Films that contain bismuth: surface energy, ionisation energy and minimum direct gap

Listed below are 10 films that contain bismuth together with their surface energy, ionisation energy and minimum direct gap. The values come from PBEsol calculations performed in VASP 6.6.1.

```
crystal           crystal structure    film  surface energy (J/m²)  ionisation energy (eV)  minimum direct gap (eV)
InBi(110)               zinc blende   4.7 Å                    0.3                   4.411                      1.1
Na6BiSb(11-20)                P-6m2   5.4 Å                    0.3                   2.940                      0.4
Bi3SbTe3Se3(010)                 Cm   8.5 Å                    0.4                   4.846                      0.9
Ga2In2BiP3(010)                  Cm   4.1 Å                    0.4                   5.063                      1.5
Li2ScBiS4(010)                 C2/m   3.8 Å                    0.5                   5.697                      2.8
CuBiSeO(100)                 P4/nmm   7.8 Å                    0.5                   4.244                      0.5
Bi2O3(100)                   P2_1/c  10.8 Å                    0.6                   4.464                      2.6
BaNaBi(10-10)                 P-62m  22.3 Å                    0.6                   2.707                      0.3
BaAgBi(11-20)              P6_3/mmc   4.9 Å                    0.6                   3.669                      0.8
AlBiO3(11-20)                   R-3   5.0 Å                    0.8                   5.915                      2.8
```

In general, the minimum direct gap rises with the ionisation energy, though not in every case. One departure concerns Bi3SbTe3Se3(010) and InBi(110). The ionisation energy is 4.846 eV for Bi3SbTe3Se3(010) and 4.411 eV for InBi(110), while the minimum direct gap is 0.9 eV and 1.1 eV respectively, so the minimum direct gap of Bi3SbTe3Se3(010) is smaller despite the higher ionisation energy. Although their ionisation energies are almost equal, at 4.411 eV and 4.464 eV, InBi(110) and Bi2O3(100) differ markedly in minimum direct gap: 1.1 eV against 2.6 eV.